# Table of longitudinal speed of sound, transverse speed of sound and Poisson's ratio across crystals that contain oxygen

The following table gives calculated longitudinal speed of sound, transverse speed of sound and Poisson's ratio for 13 crystals that contain oxygen. The calculations used SevenNet-0 and were carried out in SevenNet.

```
crystal,structure,longitudinal speed of sound (km/s),transverse speed of sound (km/s),Poisson's ratio
Lu2YBi3O9,P31m,4.1,1.46,0.4269
SrY2B2O7,R32,5.2,2.08,0.4031
Y2O3,P-3m1,6.0,2.63,0.3785
MgZnCdO3,Cm,5.6,2.56,0.3664
La2AlRuO6,P4/mmm,6.2,2.84,0.3659
ZrFeO3,R3c,6.1,2.91,0.3522
TiVO4,Cmcm,5.7,2.83,0.3371
SrCaCo2O4,I4/mmm,5.4,2.82,0.3144
LuTaO4,Pc,4.7,2.46,0.3082
Hf4C3O,R-3m,5.4,2.90,0.2939
ZrAl2PbO6,P4/mmm,6.8,3.71,0.2899
Ba2TiTaO6,Fm-3m,6.0,3.31,0.2793
Li2Ta2PbO7,I4/mmm,5.1,2.96,0.2405
```

Of the crystals listed, Lu2YBi3O9 has the highest Poisson's ratio (0.4269) and Li2Ta2PbO7 has the lowest Poisson's ratio (0.2405). The table shows an inverse tendency between transverse speed of sound and Poisson's ratio. A higher transverse speed of sound mostly comes with a lower Poisson's ratio. La2AlRuO6 and LuTaO4 go against this tendency. The transverse speed of sound of La2AlRuO6 (2.84 km/s) is higher than that of LuTaO4 (2.46 km/s), yet its Poisson's ratio (0.3659) is higher than the Poisson's ratio of LuTaO4 (0.3082). The mean Poisson's ratio is 0.4028 among the 3 crystals that contain yttrium and 0.3148 among those that do not. Although the transverse speed of sound of ZrFeO3 (2.91 km/s) almost matches that of Li2Ta2PbO7 (2.96 km/s), the Poisson's ratio does not: 0.3522 against 0.2405. Calculations of this kind do not tell us whether all of these crystals can be made, and some of them exist only on paper.